## Crystals that contain calcium, calculated formation energy and bulk modulus

Below are the formation energy and bulk modulus of 9 crystals that contain calcium. The values come from PET-MAD-S 1.6+D3(BJ) calculations done in UPET, not from measurement.

| crystal | structure | formation energy (eV/atom) | bulk modulus (GPa) |
|---|---|---|---|
| SrCa2F6 | Immm | −4.296 | 83.0 |
| BaSrCa4F12 | C2/m | −4.263 | 79.9 |
| Ca2ZrHfS6 | R3 | −2.089 | 74.3 |
| CaZrS3 | R32 | −2.086 | 72.4 |
| Rb2CaZnF6 | P4/mmm | −3.316 | 64.8 |
| CaCu2SiSeS3 | Cm | −1.014 | 64.6 |
| Ca3Se2S | P3m1 | −2.352 | 53.2 |
| Cs4RbCa2As3 | I4/mmm | −0.732 | 21.4 |
| CaCdI4 | P2/m | −1.538 | 14.8 |

In most cases, the crystal with the higher formation energy has the lower bulk modulus. Against the tendency, the bulk modulus of Ca2ZrHfS6 is higher than that of Rb2CaZnF6 (74.3 GPa against 64.8 GPa), even though Ca2ZrHfS6 has the higher formation energy (−2.089 eV/atom against −3.316 eV/atom).

Likewise, CaZrS3 has a higher formation energy than Ca3Se2S, at −2.086 eV/atom compared with −2.352 eV/atom, and still its bulk modulus is higher, with 72.4 GPa for CaZrS3 against 53.2 GPa for Ca3Se2S. The mean bulk modulus is 75.9 GPa among the 3 crystals that contain fluorine and 50.1 GPa among all others. SrCa2F6 has the highest bulk modulus in the table, 83.0 GPa, and CaCdI4 the lowest, 14.8 GPa.